The table lists effective electron mass, minimum direct gap, minimum optical phonon frequency and lattice parameter c for 13 crystals of space group P31m, calculated with r2SCAN in the unnamed plane-wave code.

```
crystal      electron mass (mₑ)  minimum direct gap (eV)  min. optical phonon at Γ (cm⁻¹)  c (Å)
AlGa2In3As6                0.05                    0.448                             51.5   6.86
Zn5CdTe6                   0.11                    1.647                             39.3   7.18
Ga6AsN5                    0.15                    1.440                            117.2   5.40
MgZn2Cd3O6                 0.17                    0.768                             71.7   5.63
Sc3AlIn2N6                 0.25                    2.302                            133.2   5.30
Al6AsN5                    0.28                    3.480                            182.0   5.19
Al5GaN6                    0.30                    4.404                            212.8   5.02
Al5InN6                    0.30                    3.608                            177.4   5.10
Al5InP6                    0.33                    2.568                             91.1   6.43
Na6S5O                     0.38                    1.582                             64.1   5.29
Al5InAs6                   0.49                    2.011                             66.8   6.67
Rb3As5O9                   0.63                    3.625                            -39.8   5.75
Be5CdTe6                   0.73                    2.752                             56.7   6.74
```

Sorting by minimum optical phonon frequency roughly reverses the order by lattice parameter c, with smaller lattice parameters c mostly among crystals of higher minimum optical phonon frequency. An exception: Al5InP6 has a higher minimum optical phonon frequency than Na6S5O (91.1 cm⁻¹ against 64.1 cm⁻¹), yet its lattice parameter c is larger (6.43 Å against 5.29 Å). The minimum optical phonon frequency decreases at each step down the group: Al5InN6 177.4 cm⁻¹, Al5InP6 91.1 cm⁻¹, Al5InAs6 66.8 cm⁻¹. A negative frequency in this table stands for an imaginary frequency, so the structure is not stable in this form.